### Calculated formation energy, minimum direct gap, mean nearest-neighbour distance and density for crystals that contain lanthanum

The table below lists the formation energy, minimum direct gap, mean nearest-neighbour distance and density of 14 crystals that contain lanthanum, as calculated with PBE in VASP.

```
crystal     structure  formation energy (eV/atom)  minimum direct gap (eV)  mean nearest-neighbour distance (Å)  density (g/cm³)
KLaZr2O6       P4/mmm                       -3.21                      3.3                                2.239             5.28
LaTaO4         P2_1/c                       -3.27                      3.6                                2.040             7.61
LaZrTaO6         P312                       -3.30                      4.2                                2.071             6.38
RbLaCl4          R-3m                       -2.30                      4.0                                2.945             3.11
LaLuSc2O6       I-42m                       -3.40                      3.5                                2.132             6.46
La5YO9           P3m1                       -3.45                      3.9                                2.402             6.36
KLaHf2O6         Pmm2                       -3.31                      3.8                                2.191             7.42
LaSc2GaO6          R3                       -3.05                      4.3                                2.069             5.29
BaLa3P3S        P-6m2                       -1.42                      1.2                                2.951             4.20
LaLuNb2O8         I-4                       -3.16                      3.9                                1.969             6.52
La2LuYO6           Cm                       -3.48                      4.1                                2.267             7.14
La3LuO6            Cm                       -3.46                      3.9                                2.301             7.22
Cs2LaTlCl6      Fm-3m                       -2.00                      4.0                                3.086             3.35
La3AgGeS7        P6_3                       -1.53                      2.0                                2.482             4.85
```

The largest mean nearest-neighbour distance is found for Cs2LaTlCl6 and the smallest for LaLuNb2O8. A tendency can be seen in the table: a higher density mostly comes with a smaller mean nearest-neighbour distance. An exception is La3LuO6. Its density of 7.22 g/cm³ exceeds the 5.29 g/cm³ of LaSc2GaO6, but its mean nearest-neighbour distance, 2.301 Å, is larger than that of LaSc2GaO6, 2.069 Å.